Here we summarize PBEsol+U calculations in VASP of the maximum atomic spin moments for 9 crystals of space group I4/mmm. The structures used here come from an earlier relaxation with PBEsol. The mean atomic mass is included for reference and follows from the formula, not from any calculation.

| crystal | mean atomic mass (u) | max. spin moment of an atom (μB) |
|---|---|---|
| K2NiF4 | 30 | 1.85 |
| Sr2CrO4 | 42 | 2.07 |
| In2NiF4 | 52 | 1.84 |
| Nd2MnO4 | 58 | 3.05 |
| Nd2CuO4 | 59 | 2.78 |
| SmMn2Si2 | 63 | 5.48 |
| Ca2Eu2As2O | 79 | 6.74 |
| HoRu2Ge2 | 102 | 3.98 |
| Eu4As2O | 111 | 6.75 |

In this table, Eu4As2O has the largest maximum atomic spin moment, at 6.75 μB, and In2NiF4 the smallest, at 1.84 μB. If you sort the crystals by maximum atomic spin moment, the mean atomic mass mostly increases along with it, though a few crystals break the pattern. The trend does not hold for K2NiF4 and In2NiF4. With 1.85 μB against 1.84 μB, K2NiF4 has the larger maximum atomic spin moment, and still its mean atomic mass, at 30 u, is lower than that of In2NiF4, at 52 u.